Computed values of band gap and electron affinity for films that contain oxygen

The table below lists the band gap and electron affinity of 9 films that contain oxygen, as I calculated them with LDA in GPAW. The structures used here were relaxed beforehand with PBEsol.

| crystal | crystal structure | film | band gap (eV) | electron affinity (eV) |
|---|---|---|---|---|
| SiGeO4(110) | I4_1md | 8.6 Å | 2.91 | 5.8 |
| GeO2(0001) | P3_121 | 7.6 Å | 2.71 | 5.8 |
| In2O3(001) | C2/c | 10.6 Å | 1.31 | 5.3 |
| SiO2(10-10) | P3_121 | 5.7 Å | 3.67 | 4.9 |
| GaNO4(100) | I-4 | 4.5 Å | 3.20 | 4.9 |
| Cu2O(111) | Pn-3m | 12.2 Å | 0.53 | 4.2 |
| LiAlO2(001) | P4_12_12 | 7.8 Å | 3.75 | 2.9 |
| Y2O3(0001) | P-3m1 | 17.3 Å | 4.22 | 2.5 |
| Al2O3(0001) | R-3c | 6.5 Å | 5.18 | 2.3 |

Crystals with a larger electron affinity mostly have a smaller band gap. One deviation concerns SiGeO4(110) and Cu2O(111): with 5.8 eV against 4.2 eV, SiGeO4(110) has the larger electron affinity, yet its band gap, 2.91 eV, is larger than the 0.53 eV of Cu2O(111).